For 11 point defects in crystals that contain sulfur we computed the maximum atomic spin moment, gap between filled and empty levels and distance to the site's neighbours with r2SCAN+D4 in the unnamed code, and the results are collected in the table.

```
crystal	crystal structure	defect	max. spin moment of an atom (μB)	gap between filled and empty levels (eV)	mean distance to neighbours (Å)
SiS2	I-42d	In-doped, cell of 48 atoms	0.078	0.00	2.4469
Ag3AsS4	Pmn2_1	Br-doped, cell of 32 atoms	0.147	0.11	2.7810
ZnAg2SiS4	Pc	In-doped, cell of 32 atoms	0.225	0.16	2.6275
Mg2Zn3S5	R3m	Sb-doped, cell of 40 atoms	0.234	0.00	2.7013
SbS2	–	Bi-doped, sheet, cell of 30 atoms	0.246	0.18	2.9260
Ga2S3	Cc	Sb-doped, cell of 40 atoms	0.311	0.51	2.5850
In2S3	R-3c	Sb-doped, cell of 40 atoms	0.317	0.35	2.8306
MgS	rock salt	12.5% As	0.325	0.00	2.6491
P2S7	P-1	Cl-doped, cell of 36 atoms	0.354	1.06	2.5997
BaAl2Se2S2	Cccm	P-doped, cell of 28 atoms	0.428	0.71	2.3510
In2SeS2	I4_1md	P-doped, cell of 40 atoms	0.452	0.87	2.5261
```

Among these crystals, In-doped SiS2 has the smallest maximum atomic spin moment, 0.078 μB, while P-doped In2SeS2 has the largest maximum atomic spin moment, 0.452 μB. If you compare two crystals from the table, the one with the larger maximum atomic spin moment usually also has the larger gap between filled and empty levels. The tendency does not hold for MgS with 12.5% As and In-doped ZnAg2SiS4. The maximum atomic spin moment of MgS with 12.5% As is larger, 0.325 μB compared with 0.225 μB, but its gap between filled and empty levels, 0.00 eV, is smaller than that of In-doped ZnAg2SiS4, 0.16 eV.